### Crystals that contain oxygen: band gaps

Calculations with PBE+D2 in Quantum ESPRESSO gave the band gaps of the 11 crystals that contain oxygen listed here. The geometries had been relaxed with a different method, PBE, prior to these calculations. The column for mean atomic mass was derived from the chemical formula, not calculated.

```
crystal	band gap (eV)	mean atomic mass (u)
VO2 (Pnma)	0.0	27.65
VO2 (rutile)	0.0	27.65
LiVC2O6 (R32)	0.0	17.79
LiFeC2O6 (R32)	0.7	18.28
GaIn3O6 (R3)	1.1	51.02
In2Ge2O7 (C2/m)	1.8	44.26
Sr2ZrTiO6 (P4/mmm)	2.3	41.03
ZrTiO4 (P-4m2)	2.4	33.85
ZrSiO4 (P2/c)	3.5	30.55
ScAlO3 (R3)	4.4	23.99
SiO2 (Cc)	5.6	20.03
```

The mean band gap was 0.0 eV for the 3 crystals that contain vanadium, and 2.7 eV for the rest. The band gap showed no clear dependence on mean atomic mass across the table. Whether each of these crystals can actually be made was not shown by the calculations. Some of them exist only on paper.